Data set of c-axis lattice thermal conductivity at 300 K and mean nearest-neighbour distance for crystals that contain oxygen

The table below contains 17 crystals that contain oxygen. For each of them it gives the c-axis lattice thermal conductivity at 300 K and mean nearest-neighbour distance, which were calculated with PET-MAD-S 1.6 using UPET 0.3.1.

```
crystal    structure  c-axis lattice thermal conductivity at 300 K (W/(m K))  mean nearest-neighbour distance (Å)
MoPbO4        I4_1/a                                                    1.06                                 1.92
Ba2AuClO2       R-3m                                                    1.86                                 2.42
PbAs2O6        P-31m                                                    3.01                                 1.92
HfGe2SnO8        I-4                                                    3.58                                 1.83
Li8PbO6          R-3                                                    3.70                                 1.92
Ba2SnO4       I4/mmm                                                    4.97                                 2.23
Li8SnO6          R-3                                                    5.57                                 1.92
AgBO2          I-42d                                                    6.87                                 1.72
ZrHfGe2O8        I-4                                                    7.01                                 1.83
Zr2SiGeO8        I-4                                                    7.47                                 1.78
GeO2          P3_121                                                   10.21                                 1.74
GeO2           I-42d                                                   11.28                                 1.75
MgZnO2        P4/mmm                                                   14.45                                 2.12
BeSO4            I-4                                                   14.74                                 1.50
Zn8SO7          P3m1                                                   21.46                                 1.99
ScAuO2      P6_3/mmc                                                   24.27                                 2.07
GaCuO2      P6_3/mmc                                                   30.43                                 1.89
```

The c-axis lattice thermal conductivity at 300 K ranges from 1.06 W/(m K) for MoPbO4 to 30.43 W/(m K) for GaCuO2. The c-axis lattice thermal conductivity at 300 K does not follow the mean nearest-neighbour distance in any clear way here. With a mean nearest-neighbour distance of 1.92 Å for PbAs2O6 and 1.89 Å for GaCuO2, the two are close in this respect. Their c-axis lattice thermal conductivity at 300 K, however, differs clearly, at 3.01 W/(m K) against 30.43 W/(m K).